Calculated minimum direct gap and density of crystals of three elements

Below are 12 crystals of three elements. For each one, SIESTA 5.4.2 calculations at the vdW-DF-C09 level give the minimum direct gap and density shown.

<table>
<tr><th>crystal</th><th>minimum direct gap (eV)</th><th>density (g/cm³)</th></tr>
<tr><td>PbZrO3 (cubic perovskite)</td><td>2.37</td><td>8.019</td></tr>
<tr><td>LiAlO2 (P6_3/mmc)</td><td>3.74</td><td>2.736</td></tr>
<tr><td>KGaO2 (R-3m)</td><td>3.22</td><td>4.797</td></tr>
<tr><td>RbNbO3 (cubic perovskite)</td><td>1.89</td><td>5.740</td></tr>
<tr><td>YTlS2 (R-3m)</td><td>2.38</td><td>5.872</td></tr>
<tr><td>RbCdCl3 (cubic perovskite)</td><td>2.31</td><td>3.621</td></tr>
<tr><td>NaGaO2 (R-3m)</td><td>3.25</td><td>4.950</td></tr>
<tr><td>ZrSeS (P3m1)</td><td>1.17</td><td>4.830</td></tr>
<tr><td>LiRhO2 (R-3m)</td><td>1.39</td><td>6.266</td></tr>
<tr><td>Zn2Al2S5 (P-3m1)</td><td>0.82</td><td>3.713</td></tr>
<tr><td>GaHO2 (R-3m)</td><td>0.88</td><td>5.412</td></tr>
<tr><td>GaIn4P5 (I-4)</td><td>0.72</td><td>4.564</td></tr>
</table>

PbZrO3 has the highest density in the table, 8.019 g/cm³, and LiAlO2 has the lowest, 2.736 g/cm³. Knowing the density of a crystal here tells you little about its minimum direct gap.